Crystals of space group Fmmm and their longitudinal speed of sound and density

This table covers 9 crystals of space group Fmmm. Their longitudinal speed of sound and density were calculated with SevenNet-0 using SevenNet 0.13.0.

| crystal | longitudinal speed of sound (km/s) | density (g/cm³) |
|---|---|---|
| Li2AgAuO2 | 3.37 | 7.0 |
| Cs2NiPd2Se4 | 2.09 | 5.3 |
| Li2CuAuO2 | 3.92 | 6.8 |
| Fe4Ni | 4.09 | 8.2 |
| Fe2Ru | 5.49 | 9.8 |
| Rb2Co3S4 | 2.91 | 4.1 |
| NbMo2 | 5.22 | 9.4 |
| Rb2Cu3S4 | 2.95 | 3.8 |
| HfTi3Mn4 | 5.26 | 8.0 |

Between Cs2NiPd2Se4, at 2.09 km/s, and Fe2Ru, at 5.49 km/s, lie all other longitudinal speeds of sound of the table. The longitudinal speed of sound and the density mostly rise together in this table. Compared with Cs2NiPd2Se4, Rb2Cu3S4 has a higher longitudinal speed of sound, 2.95 km/s against 2.09 km/s. Even so, its density of 3.8 g/cm³ is lower than that of Cs2NiPd2Se4, 5.3 g/cm³.